**Computed maximum atomic spin moment, mean nearest-neighbour distance and degree of spin polarisation near the Fermi level for crystals of space group P-6m2**

Calculated maximum atomic spin moment, mean nearest-neighbour distance and degree of spin polarisation near the Fermi level (method PBEsol, code Quantum ESPRESSO) are tabulated for 6 crystals of space group P-6m2. The mean atomic mass follows directly from the composition and is not a calculated quantity.

| crystal | max. spin moment of an atom (μB) | mean atomic mass (u) | mean nearest-neighbour distance (Å) | degree of spin polarisation (%) |
|---|---|---|---|---|
| TiTaCN | 0.22 | 63.71 | 2.18 | 0.70 |
| Co3Si2 | 0.58 | 46.59 | 2.25 | 28.66 |
| MnMo3P4 | 0.63 | 58.34 | 2.37 | 0.66 |
| Ni3Pd | 0.77 | 70.62 | 2.46 | 81.23 |
| Ni2Pd | 0.83 | 74.60 | 2.51 | 80.43 |
| FeNiPt2 | 2.89 | 126.17 | 2.63 | 60.44 |

Every crystal holds the same position in the maximum atomic spin moment ranking as in the mean nearest-neighbour distance ranking. FeNiPt2 has the largest mean nearest-neighbour distance in the table (2.63 Å), and TiTaCN has the smallest mean nearest-neighbour distance (2.18 Å).